Volume per atom, heat capacity at 300 K, linear thermal expansion coefficient at 300 K and lattice thermal conductivity at 300 K of crystals of space group P-43m from calculation

All values of volume per atom, heat capacity at 300 K, linear thermal expansion coefficient at 300 K and lattice thermal conductivity at 300 K in the table refer to 9 crystals of space group P-43m and were computed with VASP at the PBEsol level.

| crystal | volume per atom (Å³) | isobaric heat capacity at 300 K (J/(K·mol of atoms)) | linear thermal expansion at 300 K (×10⁻⁶/K) | lattice thermal conductivity at 300 K (W/(m K)) |
|---|---|---|---|---|
| Hg4TeS3 | 27.66 | 23.84 | 3.15 | 1 |
| B4Sb3P | 16.12 | 17.93 | 4.33 | 175 |
| Al3BAs4 | 20.40 | 21.38 | 4.55 | 61 |
| Cd4Te3Se | 32.66 | 24.34 | 4.68 | 5 |
| AlGa3Sb4 | 28.73 | 23.61 | 5.80 | 31 |
| Ga4SbAs3 | 24.12 | 23.53 | 6.39 | 23 |
| Ga3InSb4 | 30.07 | 24.02 | 6.50 | 14 |
| MgZn3Te4 | 29.26 | 23.99 | 6.91 | 11 |
| Zn4Te3S | 25.59 | 23.91 | 8.20 | 9 |

A larger volume per atom is mostly found in crystals whose heat capacity at 300 K is also higher. For Zn4Te3S and AlGa3Sb4 the tendency does not hold. With 23.91 J/(K·mol of atoms), the heat capacity at 300 K of Zn4Te3S is higher than the 23.61 J/(K·mol of atoms) of AlGa3Sb4, yet its volume per atom, 25.59 Å³, is smaller than 28.73 Å³. The 4 crystals that contain tellurium have a mean volume per atom of 28.79 Å³, while the remaining ones average 23.89 Å³.